### Computed band gaps of crystals of space group I-4m2 that contain oxygen

For 6 crystals of space group I-4m2 that contain oxygen I ran WC calculations in Quantum ESPRESSO. The table gives the resulting band gaps. All structures had been relaxed with PBE first. The mean atomic mass follows from the formula alone.

\begin{tabular}{lrr}
\hline
crystal & band gap (eV) & mean atomic mass (u) \\
\hline
ZrHfSi2O8 & 4.6 & 37.82 \\
TiNbO4 & 0.0 & 34.13 \\
HfSi2SnO8 & 2.5 & 40.11 \\
CsKBrNO8 & 0.0 & 32.83 \\
HfTiSi2O8 & 2.6 & 34.21 \\
ZrHfSiGeO8 & 4.6 & 41.54 \\
\hline
\end{tabular}

Where the band gap is larger, the mean atomic mass is mostly higher as well. ZrHfSi2O8 and HfSi2SnO8 go against this. ZrHfSi2O8 has the larger band gap (4.6 eV against 2.5 eV), yet its mean atomic mass is lower: 37.82 u against 40.11 u.